## Bulk modulus, formation energy and Debye temperature of crystals that contain platinum

We report the bulk modulus, formation energy and Debye temperature of 8 crystals that contain platinum. The values were obtained from PET-OMAD-S calculations in UPET 0.3.1.

```
crystal       structure  bulk modulus (GPa)  formation energy (eV/atom)  elastic Debye temperature (K)
Be2PtRu          P4/mmm                 216                     -0.4921                          429.4
PdPt2IrSi4           Pm                 192                     -0.7343                          357.6
PtSi               Pnma                 188                     -0.7372                          313.5
TaPt2W5           P-4m2                 286                     -0.0722                          291.8
PtSb2              Pa-3                 107                     -0.4863                          256.6
AgPt             P4/mmm                 181                      0.0678                          252.0
PtSn3SeS7           R3m                  38                     -0.4274                          246.4
LaPt2       cubic Laves                 145                     -1.1254                          239.8
```

Of all crystals listed, TaPt2W5 has the highest bulk modulus (286 GPa), while PtSn3SeS7 has the lowest bulk modulus (38 GPa). On the whole, the Debye temperature and the bulk modulus rise together, with a higher Debye temperature mostly matching a higher bulk modulus. The tendency does not hold for PdPt2IrSi4 and TaPt2W5. Although PdPt2IrSi4 has a higher Debye temperature, 357.6 K compared with 291.8 K, its bulk modulus of 192 GPa is lower than the 286 GPa of TaPt2W5.